Comparison of density and band gap across crystals that contain oxygen

Listed below are 17 crystals that contain oxygen with their density and band gap. All values were computed with PBE using the unnamed code.

| crystal | density (g/cm³) | band gap (eV) |
|---|---|---|
| LuAlO3 (R-3c) | 8.15 | 4.96 |
| LaLuO3 (P3m1) | 8.06 | 4.10 |
| NaAlO2 (P4_12_12) | 2.63 | 3.60 |
| TiSiO4 (P4_122) | 1.87 | 3.60 |
| Sr4ZrSn3O12 (P4/m) | 5.95 | 2.66 |
| ZrSiO4 (P2_1) | 4.94 | 2.38 |
| TaNbO5 (P2_1/m) | 5.90 | 2.28 |
| Ta2O5 (I4/mmm) | 5.46 | 1.71 |
| SnPbO3 (cubic perovskite) | 8.86 | 1.04 |
| BaSr2Sn3O9 (P-3m1) | 6.38 | 0.83 |
| ZrWP2O2 (Cm) | 5.40 | 0.00 |
| MoSO (P4/nmm) | 5.15 | 0.00 |
| KTi2TaO6 (P4mm) | 4.78 | 0.00 |
| Al2TlCuO4 (P-6m2) | 6.79 | 0.00 |
| Sr2InCu3O7 (Pmmm) | 5.98 | 0.00 |
| YV3O6 (R3) | 5.08 | 0.00 |
| ZnCoNiO4 (Imma) | 5.91 | 0.00 |

No crystal in the table exceeds the density of SnPbO3, which is 8.86 g/cm³. None falls below that of TiSiO4, which is 1.87 g/cm³. Within this set, the density does not follow the band gap in any recognizable way. For the 3 entries that contain tin, the mean density comes to 7.06 g/cm³. For the rest it is 5.44 g/cm³.